**Calculated basal-plane Drude plasma energy, c-axis product of resistivity and mean free path and lattice parameter a for crystals of the CdI2 type**

Calculated values of basal-plane Drude plasma energy, c-axis product of resistivity and mean free path and lattice parameter a are given for 16 crystals of the CdI2 type. The calculations used PBEsol in the unnamed code.

| crystal | basal-plane Drude plasma energy (eV) | c-axis product of resistivity and mean free path (×10⁻¹⁶ Ω m²) | a (Å) |
|---|---|---|---|
| Cu2Ru | 7.394 | 8.255 | 2.587 |
| Ag2Pt | 7.532 | 14.241 | 2.794 |
| V2C | 2.436 | 21.873 | 2.859 |
| Ge2O | 9.212 | 9.309 | 2.906 |
| V2B | 4.901 | 14.077 | 2.909 |
| Ti2O | 2.971 | 10.461 | 2.953 |
| Ta2B | 5.374 | 11.766 | 3.145 |
| Nb2B | 5.141 | 14.221 | 3.159 |
| Nb2Si | 5.756 | 13.348 | 3.340 |
| CuSn2 | 9.752 | 10.248 | 3.565 |
| SrSi2 | 3.730 | 39.853 | 3.958 |
| PtTe2 | 4.932 | 18.064 | 4.046 |
| AsTe2 | 9.017 | 6.344 | 4.149 |
| TiMo2 | 6.050 | 6.687 | 4.381 |
| NbMo2 | 8.088 | 6.511 | 4.475 |
| NbW2 | 7.801 | 8.029 | 4.508 |

On the whole, the basal-plane Drude plasma energy falls as the c-axis product of resistivity and mean free path rises. For Ag2Pt and Ti2O the order is different: Ag2Pt has the larger c-axis product of resistivity and mean free path (14.241 ×10⁻¹⁶ Ω m² versus 10.461 ×10⁻¹⁶ Ω m²), while its basal-plane Drude plasma energy (7.532 eV) is higher than that of Ti2O (2.971 eV). Moving one element down its group gives V2B 4.901 eV, Nb2B 5.141 eV, Ta2B 5.374 eV, and the basal-plane Drude plasma energy increases at each step. CuSn2 has the highest basal-plane Drude plasma energy (9.752 eV), while V2C has the lowest basal-plane Drude plasma energy (2.436 eV).